### Crystals of space group Fm-3m compared by maximum instantaneous d-shell moment and maximum lasting d-shell moment

For 9 crystals of space group Fm-3m, the maximum instantaneous d-shell moment and maximum lasting d-shell moment listed here come from calculations with PBEsol+DMFT, carried out in w2dynamics. The crystal structures used here had previously been brought to equilibrium with r2SCAN. The DMFT results are for the paramagnetic state at 600 K. Unlike the other columns, the mean atomic mass needs no calculation of this kind, since it comes straight from the formula.

```
crystal    mean atomic mass (u)  max. instantaneous moment of a d shell (μB)  max. lasting moment of a d shell (μB)
Ba2FePbO6                 63.37                                        3.868                                  3.699
HfVF6                     42.93                                        2.983                                  2.955
TiSnH6                    21.58                                        2.277                                  2.076
HfTiBr6                   88.22                                        2.099                                  1.934
HfTiCl6                   54.88                                        2.076                                  1.922
HfTiF6                    42.54                                        1.998                                  1.971
HfTiIr6                  172.46                                        1.562                                  0.043
Sr2ZrPdO6                 46.89                                        1.094                                  0.000
Pd7W                     116.10                                        0.722                                  0.042
```

Broadly speaking, a larger maximum instantaneous d-shell moment goes hand in hand with a larger maximum lasting d-shell moment in this table. The comparison between HfTiBr6 and HfTiF6 breaks the pattern. The maximum instantaneous d-shell moment is 2.099 μB for HfTiBr6 and 1.998 μB for HfTiF6, but the maximum lasting d-shell moment of HfTiBr6, 1.934 μB, is smaller than the 1.971 μB found for HfTiF6. Going down the group for one element while the rest stays fixed pushes the maximum instantaneous d-shell moment upwards without interruption: HfTiF6 1.998 μB, HfTiCl6 2.076 μB, HfTiBr6 2.099 μB.